**Formation energy, density and band gap: results for crystals that contain gallium**

For 15 crystals that contain gallium, formation energy, density and band gap were calculated with r2SCAN using VASP. The results are listed below.

| crystal | formation energy (eV/atom) | density (g/cm³) | band gap (eV) |
|---|---|---|---|
| Al3GaInP5 (R3m) | -0.60 | 3.258 | 1.5 |
| GaPO4 (P3_121) | -2.35 | 3.544 | 5.4 |
| GaIn3S6 (P1) | -0.75 | 3.918 | 1.6 |
| Al3Ga2As4P (Imm2) | -0.57 | 4.101 | 1.7 |
| Al3GaIn2Sb6 (Cm) | -0.24 | 4.926 | 0.8 |
| AlGaTe2 (I4/mcm) | -0.34 | 5.044 | 0.6 |
| Al2GaBiAs2 (I-4m2) | -0.31 | 5.207 | 0.7 |
| AlGa4As3N2 (R3m) | -0.31 | 5.235 | 0.0 |
| Ga2InSb2P (I-4m2) | -0.22 | 5.281 | 0.2 |
| Ga2AsN3 (R3) | 0.07 | 5.649 | 0.0 |
| Ga2AsN (Pmn2_1) | -0.33 | 5.811 | 0.0 |
| Y2GaInO6 (R3) | -2.86 | 5.929 | 3.5 |
| GaGeSnSb3Te8 (Pm) | -0.05 | 6.278 | 0.0 |
| GaInAs2 (Imma) | -0.07 | 6.596 | 0.0 |
| Ga7Pt3 (Im-3m) | -0.56 | 10.469 | 0.0 |

Density is highest for Ga7Pt3 (10.469 g/cm³) and lowest for Al3GaInP5 (3.258 g/cm³). Band gap and density tend to move in opposite directions: where band gap is larger, density is usually lower.

Y2GaInO6 and AlGaTe2 run against this tendency. Y2GaInO6 has the larger band gap, 3.5 eV against 0.6 eV, yet its density is higher: 5.929 g/cm³ against 5.044 g/cm³. Averaged over the 4 crystals that contain phosphorus, density is 4.046 g/cm³. Over the other crystals it is 5.915 g/cm³.